For 18 point defects in crystals that contain antimony, the maximum shift of a host atom and outward shift of the neighbours come from calculations with PBE in the unnamed code. The table collects them.

| crystal | crystal structure | defect | max. shift of a host atom (Å) | mean outward shift of neighbours (Å) |
|---|---|---|---|---|
| Sb2Te3 | – | Te vacancy (3-fold site), sheet, cell of 44 atoms | 0.14 | -0.1 |
| La2ZnNiSb4 | P-4m2 | Zn-on-Sb antisite (site 2 of 3), cell of 32 atoms | 0.13 | 0.0 |
| Ag6SnSb | Pmm2 | Sb-on-Ag antisite (site 3 of 4), cell of 32 atoms | 0.22 | 0.1 |
| GdYSb2 | R-3m | Gd-on-Y antisite, cell of 28 atoms | 0.01 | 0.0 |
| Al4Ga4Sb5As3 | Cm | As-on-Al antisite (site 1 of 4), cell of 32 atoms | 0.12 | 0.1 |
| NiSbO3 | R3 | Sb-on-Ni antisite (site 1 of 2), cell of 40 atoms | 0.40 | 0.2 |
| In6SbAs5 | Pm | In vacancy (site 3 of 6), cell of 23 atoms | 0.31 | -0.2 |
| Li2Zn2GaSb | Pm | Sb-on-Zn antisite (site 5 of 6), cell of 36 atoms | 0.49 | 0.2 |
| InSb | Cmcm | Sb-on-In antisite (site 1 of 2), cell of 24 atoms | 0.37 | 0.0 |
| Y4Bi3Sb | Pm-3m | Bi-on-Sb antisite, cell of 32 atoms | 0.03 | 0.0 |
| TaNb3Sb4 | Pmm2 | Sb vacancy (site 4 of 4), cell of 31 atoms | 0.20 | -0.2 |
| Al2SbAs | R3m | Al vacancy (next to 1 As and 3 Sb), cell of 27 atoms | 0.41 | -0.3 |
| LaSb2 | Cmce | La vacancy, cell of 23 atoms | 0.95 | 0.0 |
| Ga2SbP | R3m | Ga-on-P antisite, cell of 28 atoms | 0.08 | 0.0 |
| AlAgSb4O12 | P2/m | Sb vacancy (site 2 of 2), cell of 35 atoms | 0.39 | 0.2 |
| EuOs4Sb12 | Im-3 | Sb vacancy, cell of 33 atoms | 0.28 | 0.2 |
| FeSb3 | Im-3 | Sb vacancy, cell of 31 atoms | 0.34 | 0.1 |
| Ag3Sb | Pmmn | Sb vacancy, cell of 31 atoms | 0.17 | -0.1 |

No clear link between the outward shift of the neighbours and the maximum shift of a host atom appears in these results.